## Density of states near the Fermi level and Fermi velocity of crystals of two elements

Using GPAW and r2SCAN, the density of states near the Fermi level and Fermi velocity were calculated for 13 crystals of two elements. The results are tabulated below. Structural relaxation was carried out beforehand with PBE+D3(BJ), and the resulting structures were used without further change.

```
crystal	structure	DOS within 0.2 eV of the Fermi level (states/eV per atom)	mean Fermi velocity (×10⁵ m/s)
MoS2	CdI2 type	0.374	4.114
TiSe2	CdI2 type	0.242	3.955
GaSe	zinc blende	0.733	4.223
InSe	zinc blende	0.582	4.891
GaS	NiAs type	0.283	7.971
GaSe	rock salt	0.402	9.839
VSe2	CdI2 type	0.423	2.596
MoSe2	CdI2 type	0.344	3.864
WO2	fluorite	1.563	1.964
GeSe2	CdI2 type	0.172	3.049
NbTe2	CdI2 type	0.605	4.866
PtTe	R-3m	0.458	8.557
InSe	P6_3/mmc	0.471	6.319
```

Among the crystals listed, GaSe (rock salt) has the highest Fermi velocity, at 9.839 ×10⁵ m/s, while WO2 has the lowest, at 1.964 ×10⁵ m/s. No clear relation between the density of states near the Fermi level and the Fermi velocity is apparent in this table. Of the crystals in the table, 3 contain gallium. Their mean Fermi velocity is 7.344 ×10⁵ m/s, while that of the rest is 4.418 ×10⁵ m/s.